## Data on maximum zone-centre phonon frequency without LO shift and mean nearest-neighbour distance for crystals that contain tin

For each of 9 crystals that contain tin, the table gives maximum zone-centre phonon frequency without LO shift and mean nearest-neighbour distance. The values come from calculations with r2SCAN+rVV10, carried out in VASP 6.6.1.

```
crystal             max. phonon at Γ, no LO shift (cm⁻¹)  mean nearest-neighbour distance (Å)
SnPbO2 (P4mm)                                     457.36                               2.2254
HfSnSe2S2 (P2/m)                                  312.59                               2.6035
TiSnPb2O6 (P4/mmm)                                764.93                               2.1293
SnSe (P4/nmm)                                     142.13                               2.8519
MgSn3O4 (P4mm)                                    660.43                               2.1183
SiGeSn2 (P-4m2)                                   347.15                               2.6165
MgSnN2 (P3m1)                                     670.27                               2.0449
GeSn (rock salt)                                  135.03                               2.8606
MoSnS4 (P-6m2)                                    432.76                               2.4991
```

A larger mean nearest-neighbour distance mostly goes with a lower maximum zone-centre phonon frequency without LO shift in this set. The tendency does not hold in every case. Compare TiSnPb2O6 and MgSn3O4: the former has the larger mean nearest-neighbour distance (2.1293 Å against 2.1183 Å), but its maximum zone-centre phonon frequency without LO shift is higher (764.93 cm⁻¹ against 660.43 cm⁻¹). MgSnN2 has the smallest mean nearest-neighbour distance in the table, at 2.0449 Å. The largest mean nearest-neighbour distance, 2.8606 Å, is found for GeSn.